For 10 sheets that contain sulfur, the interlayer binding energy and mean nearest-neighbour distance below were calculated with LDA in GPAW 26.7.0.

| crystal | form | binding energy of the two layers (J/m²) | mean nearest-neighbour distance (Å) |
|---|---|---|---|
| WSeS | parallel, S over Se | 0.08 | 2.4262 |
| Ga2SeS | parallel, S over Se | 0.06 | 2.3830 |
| In2SeS | parallel, S over Se | 0.07 | 2.5520 |
| HfSeS | parallel, S over S | 0.21 | 2.5514 |
| HfTeS | parallel, Te over Hf | 0.17 | 2.6154 |
| NbS2 | turned 180°, S over Nb | 0.25 | 2.4430 |
| WTeS | parallel, S over W | 0.23 | 2.4955 |
| TaS2 | parallel, S over Ta | 0.24 | 2.4420 |
| SnS2 | parallel, S over Sn | 0.15 | 2.5509 |
| WS2 | parallel, S over W | 0.19 | 2.3841 |

Across these entries, mean nearest-neighbour distance and interlayer binding energy vary without a clear connection. The mean nearest-neighbour distance ranges from 2.3830 Å for Ga2SeS to 2.6154 Å for HfTeS. In2SeS (2.5520 Å) and SnS2 (2.5509 Å) nearly match in mean nearest-neighbour distance. In interlayer binding energy they differ clearly, 0.07 J/m² against 0.15 J/m².